The table covers 10 point defects in crystals that contain gallium. For each one it lists the outward shift of the neighbours and maximum shift of a host atom, as calculated in VASP 6.6.1 with rev-vdW-DF2.

| crystal | crystal structure | defect | mean outward shift of neighbours (Å) | max. shift of a host atom (Å) |
|---|---|---|---|---|
| Ga4SeS3 | P3m1 | S vacancy (site 1 of 3), −0.8% biaxial strain in the (0001) plane, cell of 31 atoms | -0.160 | 0.162 |
| GaInSe2 | P3m1 | Ga vacancy (site 2 of 2), cell of 31 atoms | -0.537 | 1.135 |
| GaIn3Se4 | P3m1 | Ga-on-Se antisite (site 2 of 4), cell of 32 atoms | -0.146 | 0.147 |
| Ga7InTe3Se5 | P3m1 | Te-on-Se antisite (site 1 of 5), cell of 48 atoms | 0.102 | 0.103 |
| Ga2TeSe | P6_3mc | Se vacancy, cell of 31 atoms | -0.094 | 0.524 |
| GaGe2SbTe5 | P3m1 | Sb-on-Te antisite (next to 3 Ga), cell of 36 atoms | 0.008 | 0.114 |
| GaBSbN | R3m | Sb vacancy, cell of 27 atoms | 0.141 | 0.599 |
| Ga2In2SbAs3 | P3m1 | As-on-Ga antisite (next to 4 As), cell of 32 atoms | 0.096 | 0.143 |
| Ga2In2Se3S | P3m1 | Se-on-S antisite, cell of 32 atoms | 0.031 | 0.036 |
| Ga3InS4 | P3m1 | In vacancy, cell of 31 atoms | 0.081 | 1.193 |

The largest maximum shift of a host atom in the table belongs to the In vacancy in Ga3InS4, at 1.193 Å, and the smallest to the Se-on-S antisite in Ga2In2Se3S, at 0.036 Å. For this set of crystals, maximum shift of a host atom and outward shift of the neighbours appear to be unrelated.